For 14 crystals that contain yttrium, the band gap and formation energy were calculated with PBEsol. The program used was the unnamed code. The table below shows the results.

| crystal | band gap (eV) | formation energy (eV/atom) |
|---|---|---|
| La3YO6 (Pm) | 3.75 | -3.49 |
| La3YO6 (P3m1) | 3.84 | -3.48 |
| YMg2TaO6 (P4/mmm) | 0.47 | -2.32 |
| YIn3O6 (R3) | 1.97 | -2.11 |
| YSc8AlGa2N12 (C2/m) | 0.26 | -1.60 |
| Y2ScGaN4 (R-3m) | 0.50 | -1.40 |
| YSc2Ga2N5 (I-4m2) | 1.88 | -1.15 |
| CeYCu2Se4 (C2/m) | 0.00 | -1.09 |
| YAl3Ga2N6 (Cm) | 2.40 | -1.08 |
| YSc2In3N6 (I4mm) | 0.53 | -0.86 |
| LaYPt4Sn4 (P4mm) | 0.00 | -0.85 |
| YCdPt2P (P4/nmm) | 0.00 | -0.65 |
| LuYB4C4 (P4/m) | 0.00 | -0.47 |
| Y4Zn2CuIr (R-3m) | 0.00 | -0.45 |

The formation energy and the band gap tend to move in opposite directions: a higher formation energy usually goes with a smaller band gap. Compare YAl3Ga2N6 and YMg2TaO6. YAl3Ga2N6 has the higher formation energy, -1.08 eV/atom against -2.32 eV/atom. Its band gap, however, is larger: 2.40 eV against 0.47 eV. Of all crystals in the table, Y4Zn2CuIr has the highest formation energy and La3YO6 (Pm) the lowest. When comparing with measurements, expect band gaps from PBEsol to be smaller as a rule.